### Calculated degree of spin polarisation near the Fermi level, density of states near the Fermi level and net spin moment per atom of crystals that contain nickel

For each of 8 crystals that contain nickel, the workflow calculated the degree of spin polarisation near the Fermi level, density of states near the Fermi level and net spin moment per atom with PBEsol, using CP2K. The results are collected in the following table.

| crystal | degree of spin polarisation (%) | DOS within 0.2 eV of the Fermi level (states/eV per atom) | net moment per atom (μB) |
|---|---|---|---|
| NiCu (R-3m) | 34 | 0.93 | 0.108 |
| Fe6CoNi (P4/mmm) | 41 | 0.73 | 2.251 |
| Fe2NiPt (Cmmm) | 42 | 0.61 | 1.622 |
| Co6NiPt (P-6m2) | 50 | 0.64 | 1.402 |
| Ni2Cu (I4/mmm) | 66 | 1.77 | 0.386 |
| FeNi6Pt (P4/mmm) | 66 | 1.20 | 0.866 |
| CoNiSi (half-Heusler) | 66 | 1.57 | 0.508 |
| Co2Ni5Pt (Cmmm) | 77 | 1.40 | 0.925 |

In general, a higher density of states near the Fermi level goes along with a smaller net spin moment per atom in these crystals, with some exceptions. Not every pair fits the tendency. The density of states near the Fermi level of CoNiSi (1.57 states/eV per atom) is higher than that of NiCu (0.93 states/eV per atom), but the net spin moment per atom of CoNiSi, 0.508 μB, is larger than the 0.108 μB found for NiCu. Of the crystals in the table, Ni2Cu has the highest density of states near the Fermi level, at 1.77 states/eV per atom, and Fe2NiPt the lowest density of states near the Fermi level, at 0.61 states/eV per atom. If the crystals that contain iron are taken separately, their 3 values of density of states near the Fermi level average 0.85 states/eV per atom, whereas the others average 1.26 states/eV per atom.